Table of degree of spin polarisation near the Fermi level, density of states near the Fermi level and net spin moment per atom, crystals that contain hafnium

This table covers 10 crystals that contain hafnium. The columns give degree of spin polarisation near the Fermi level, density of states near the Fermi level and net spin moment per atom, calculated with PBEsol in the unnamed code. No calculation is needed for the mean atomic mass. The formula gives it.

```
crystal     structure  degree of spin polarisation (%)  DOS within 0.2 eV of the Fermi level (states/eV per atom)  mean atomic mass (u)  net moment per atom (μB)
ErHf          WC type                            68.34                                                        3.9                   173                     1.154
BaHfFe2O6      P4/mmm                            52.81                                                        0.5                    52                     0.408
HfCrCN         P4/mmm                            46.43                                                        0.5                    64                     0.536
HfCo2Cu          P3m1                            41.69                                                        0.9                    90                     0.826
Hf2Nb2CrC5        R3m                            22.86                                                        0.4                    65                     0.163
HfNbV2N4       P4/mmm                            19.56                                                        0.7                    54                     0.116
HfMnGe          P-62m                            16.37                                                        0.9                   102                     0.689
K2HfRuO6        Fm-3m                             7.54                                                        0.5                    45                     0.025
HfTiWC            R3m                             7.13                                                        1.2                   106                     0.103
HfCoNiSi2       I-4m2                             6.23                                                        0.7                    70                     0.085
```

ErHf has the highest degree of spin polarisation near the Fermi level in the table, 68.34 %. The lowest degree of spin polarisation near the Fermi level belongs to HfCoNiSi2, with 6.23 %. Where the net spin moment per atom is larger, the degree of spin polarisation near the Fermi level is mostly higher too. HfCo2Cu and BaHfFe2O6 break the trend. The net spin moment per atom is larger for HfCo2Cu (0.826 μB) than for BaHfFe2O6 (0.408 μB). The degree of spin polarisation near the Fermi level is lower for HfCo2Cu (41.69 %) than for BaHfFe2O6 (52.81 %).